Formation energy, volume per atom and effective electron mass in crystals of space group R-3m, calculated values

This entry gives formation energy, volume per atom and effective electron mass for 6 crystals of space group R-3m. The values come from PBE calculations in CP2K. Mean atomic mass does not depend on the calculations. The formula fixes it.

```
crystal     formation energy (eV/atom)  volume per atom (Å³)  mean atomic mass (u)  electron mass (mₑ)
SrPb3Se2S2                       -0.91                29.063                116.41               0.185
Cs4PdPtF12                       -2.17                22.350                 58.95               7.015
Rb4PdPtF12                       -2.15                19.229                 48.41               5.122
K4PdPtF12                        -2.13                17.137                 38.10               3.943
LiGaS2                           -0.90                16.900                 35.20               0.443
NaCoO2                           -1.30                 9.765                 28.48               1.110
```

Sorted by mean atomic mass, the crystals stand in the same order as sorted by volume per atom. There is no exception. The series K4PdPtF12 17.137 Å³, Rb4PdPtF12 19.229 Å³, Cs4PdPtF12 22.350 Å³ replaces one element by the next one down its group. The volume per atom increases every time.